# Worked example: surface energy and mean nearest-neighbour distance of films with (100) faces that contain silicon

Using MACE 0.3.16 at the MACE-MPA-0 level, we computed the surface energy and mean nearest-neighbour distance of 13 films with (100) faces that contain silicon. The table collects these results.

| crystal | crystal structure | film | surface energy (J/m²) | mean nearest-neighbour distance (Å) |
|---|---|---|---|---|
| NiPtSiGe(100) | Pmn2_1 | 7.0 Å | 1.3 | 2.36 |
| ZnSiN2(100) | Pna2_1 | 10.5 Å | 1.9 | 1.78 |
| CaMnSi(100) | P4/nmm | 7.8 Å | 1.0 | 2.51 |
| Ti2PdPtSi2(100) | Pmn2_1 | 3.8 Å | 2.0 | 2.50 |
| NiPdSi2(100) | P2_1 | 9.0 Å | 1.0 | 2.37 |
| TiPdSi2(100) | Pmn2_1 | 3.9 Å | 1.2 | 2.47 |
| TiWSi2(100) | Imm2 | 6.2 Å | 2.1 | 2.50 |
| V3Co2RuSi3(100) | Imm2 | 7.7 Å | 1.5 | 2.29 |
| HfNiSiGe(100) | Pmn2_1 | 7.8 Å | 1.4 | 2.44 |
| Ti2SiGe3(100) | C2 | 6.5 Å | 1.4 | 2.59 |
| Si2CN4(100) | Aea2 | 11.0 Å | 1.2 | 1.48 |
| TiCoSi(100) | Pnma | 12.2 Å | 2.8 | 2.36 |
| TiCrSi2(100) | Imm2 | 8.9 Å | 1.9 | 2.46 |

With a mean nearest-neighbour distance of 2.51 Å and 2.50 Å, CaMnSi(100) and TiWSi2(100) are almost alike in this respect. Their surface energy is not: 1.0 J/m² against 2.1 J/m². Knowing the mean nearest-neighbour distance of a crystal here tells us little about its surface energy. If we take only the 6 crystals that contain titanium, we find a mean surface energy of 1.9 J/m², compared with 1.3 J/m² for all others.